# Crystals of space group Imm2 compared by lattice parameter a, effective electron mass and shear modulus

Calculated values of lattice parameter a, effective electron mass and shear modulus for 13 crystals of space group Imm2 follow. All runs used LDA in CP2K.

```
crystal,a (Å),electron mass (mₑ),shear modulus (GPa)
AlGa2SbAs2,4.09,0.042,39.9
Ga3As2P,3.92,0.051,49.3
AlIn4AsP4,4.10,0.062,34.9
Cd4HgS5,4.11,0.064,17.9
ZnCd2Te3,4.45,0.064,18.2
Al2InAs3,4.07,0.077,37.4
Al2GaSb2As,4.21,0.151,35.6
AlGa2SbP2,3.98,0.169,44.5
Mg3Se2S,4.12,0.191,17.5
Si5Sn,3.93,0.257,56.8
GaB2P3,3.35,0.316,110.0
Al3SbAs2,4.10,0.347,38.7
Al3Sb2As,4.21,0.353,35.2
```

Crystals with a higher shear modulus mostly have a smaller lattice parameter a. One exception: Al2GaSb2As has a higher shear modulus than Cd4HgS5 (35.6 GPa against 17.9 GPa), while its lattice parameter a is larger (4.21 Å against 4.11 Å). The 4 crystals that contain phosphorus have a mean shear modulus of 59.7 GPa, the others one of 33.0 GPa. GaB2P3 has the highest shear modulus in the table (110.0 GPa), and Mg3Se2S has the lowest (17.5 GPa).

Whether every crystal listed can be made is not settled by these calculations. Some are known only on paper.